Minimum direct gap and density computed for a set of crystals of space group P2_1/m

Computed values of the minimum direct gap and density are given for 8 crystals of space group P2_1/m. We used PBEsol within Quantum ESPRESSO 7.5.

```
crystal  minimum direct gap (eV)  density (g/cm³)
KIO3                       3.052             3.77
CaAl2O4                    5.115             3.62
K2HBrO                     3.633             2.63
KBrO3                      4.255             3.02
KClO3                      5.386             2.37
YScO3                      4.376             4.80
HfTiS4                     0.607             5.41
ZrHfSe4                    0.819             6.09
```

ZrHfSe4 has the highest density in the table, at 6.09 g/cm³. KClO3 has the lowest, at 2.37 g/cm³. Crystals with a higher density tend to have a smaller minimum direct gap. The trend is not strict. An exception appears for CaAl2O4 and K2HBrO. Their densities are 3.62 g/cm³ and 2.63 g/cm³, so the density of CaAl2O4 is higher. Their minimum direct gaps are 5.115 eV and 3.633 eV, so the minimum direct gap of CaAl2O4 is larger. Moving one element down its group gives KClO3 2.37 g/cm³, KBrO3 3.02 g/cm³, KIO3 3.77 g/cm³. The density increases steadily. We separate the 4 crystals that contain potassium from the rest. Their mean density is 2.95 g/cm³, against 4.98 g/cm³ for the others.